**Computed degree of spin polarisation near the Fermi level and maximum atomic spin moment of selected crystals that contain iron**

Using AM05 as implemented in Quantum ESPRESSO 7.5, the degree of spin polarisation near the Fermi level and maximum atomic spin moment of 14 crystals that contain iron were calculated. The results are shown below. The crystal structures had been relaxed with PBEsol before these calculations. The column for mean atomic mass needs no calculation, since it follows from the chemical formula.

| crystal | degree of spin polarisation (%) | max. spin moment of an atom (μB) | mean atomic mass (u) |
|---|---|---|---|
| Fe3NiB2 (Fmm2) | 18.9 | 1.8 | 41.31 |
| Fe2Ni3Pt3 (P-4m2) | 56.3 | 3.1 | 109.13 |
| FeRuBi2O6 (R3) | 39.2 | 3.4 | 67.09 |
| GaFeCo2 (Heusler) | 36.7 | 2.8 | 60.86 |
| FePt3 (Cu3Au type) | 37.9 | 3.2 | 160.27 |
| FeCo (Cmmm) | 63.5 | 2.6 | 57.39 |
| LaFeO3 (cubic perovskite) | 62.6 | 2.2 | 48.55 |
| GaFe3 (P6_3/mmc) | 9.8 | 2.2 | 59.31 |
| LaFeS3 (cubic perovskite) | 69.2 | 2.2 | 58.19 |
| ScFeS3 (cubic perovskite) | 67.8 | 2.1 | 39.40 |
| Fe2CoNiB4 (Pm) | 61.0 | 0.7 | 34.07 |
| FeHSe2 (Cmcm) | 22.9 | 0.6 | 53.70 |
| FeNiPt2 (P2/m) | 59.8 | 3.0 | 126.17 |
| Fe3Pt5 (Pm) | 26.3 | 2.9 | 142.87 |

FeRuBi2O6 shows the largest maximum atomic spin moment in the table (3.4 μB), while the smallest belongs to FeHSe2 (0.6 μB). As a rule, though with some exceptions, the crystals with the larger maximum atomic spin moments also have the higher mean atomic masses. Not every pair follows the pattern. For FeRuBi2O6 and Fe3Pt5, the maximum atomic spin moments are 3.4 μB and 2.9 μB, so FeRuBi2O6 has the larger maximum atomic spin moment, yet the mean atomic masses are 67.09 u and 142.87 u, and the mean atomic mass of FeRuBi2O6 is the lower one. The tendency is broken again by ScFeS3 and FeHSe2. With 2.1 μB, the maximum atomic spin moment of ScFeS3 is larger than the 0.6 μB of FeHSe2, whereas its mean atomic mass is lower, at 39.40 u compared with 53.70 u. The 4 crystals that contain platinum have a mean maximum atomic spin moment of 3.0 μB, and the others one of 2.1 μB.